## Crystals of three elements: minimum direct gap, maximum zone-centre phonon frequency without LO shift and volume per atom

The table gives minimum direct gap, maximum zone-centre phonon frequency without LO shift and volume per atom for 8 crystals of three elements, calculated with rev-vdW-DF2 in VASP 6.6.1.

```
crystal            minimum direct gap (eV)  max. phonon at Γ, no LO shift (cm⁻¹)  volume per atom (Å³)
As2Te2Se (R-3m)                        0.3                                 213.7                26.563
WMoTe4 (Pmma)                          0.8                                 276.5                25.417
Sc2Pb2Se5 (P-3m1)                      1.0                                 253.3                26.437
Ge3I4Br2 (P-3m1)                       1.3                                 188.9                33.746
CdGeO2 (P4mm)                          1.5                                 454.0                14.379
GaBN2 (Pmma)                           2.2                                1273.9                11.878
InB2N3 (P6_3/mcm)                      2.3                                1137.6                12.186
AlPS4 (I222)                           2.5                                 564.2                24.095
```

As a rule, though not in every case, the crystals with a higher maximum zone-centre phonon frequency without LO shift have a smaller volume per atom. An exception is AlPS4. Its maximum zone-centre phonon frequency without LO shift, 564.2 cm⁻¹, is higher than that of CdGeO2, 454.0 cm⁻¹, but its volume per atom, 24.095 Å³, is larger than the 14.379 Å³ of CdGeO2.